The table below lists the elastic constant C44, mean nearest-neighbour distance and Debye temperature of 15 crystals of space group I-4m2. All values were calculated with PET-OMAD-S in UPET.

<table>
<tr><th>crystal</th><th>C44 (GPa)</th><th>mean nearest-neighbour distance (Å)</th><th>elastic Debye temperature (K)</th></tr>
<tr><td>YGa2N3</td><td>13.10</td><td>2.0224</td><td>339.6</td></tr>
<tr><td>Mg2HgTe2Se</td><td>16.63</td><td>2.6977</td><td>153.4</td></tr>
<tr><td>Cd5Se4S</td><td>21.73</td><td>2.6034</td><td>183.4</td></tr>
<tr><td>In2CuAsTe2</td><td>28.17</td><td>2.6027</td><td>200.1</td></tr>
<tr><td>AlIn6Sb7</td><td>28.96</td><td>2.7905</td><td>203.2</td></tr>
<tr><td>In3As2N</td><td>35.11</td><td>2.4286</td><td>254.3</td></tr>
<tr><td>Ge4SnC</td><td>35.20</td><td>2.3072</td><td>286.4</td></tr>
<tr><td>Al2InSbAs2</td><td>37.86</td><td>2.5423</td><td>279.3</td></tr>
<tr><td>SiGe4Sn</td><td>39.51</td><td>2.4737</td><td>290.2</td></tr>
<tr><td>Al3SbAs2</td><td>42.66</td><td>2.5061</td><td>326.2</td></tr>
<tr><td>Si5Sn</td><td>45.69</td><td>2.4027</td><td>403.9</td></tr>
<tr><td>NbAl2Ru</td><td>47.69</td><td>2.7306</td><td>383.9</td></tr>
<tr><td>Si5Ge3C2</td><td>75.01</td><td>2.1616</td><td>523.8</td></tr>
<tr><td>TiAlN</td><td>84.52</td><td>1.9996</td><td>570.6</td></tr>
<tr><td>HfMoN</td><td>94.08</td><td>2.1128</td><td>399.8</td></tr>
</table>

In most cases, a larger mean nearest-neighbour distance goes together with a lower Debye temperature. Compare NbAl2Ru and In3As2N: the mean nearest-neighbour distance is larger for NbAl2Ru (2.7306 Å as opposed to 2.4286 Å), yet the Debye temperature of NbAl2Ru is higher, at 383.9 K against 254.3 K. The mean nearest-neighbour distance ranges from 1.9996 Å for TiAlN to 2.7905 Å for AlIn6Sb7.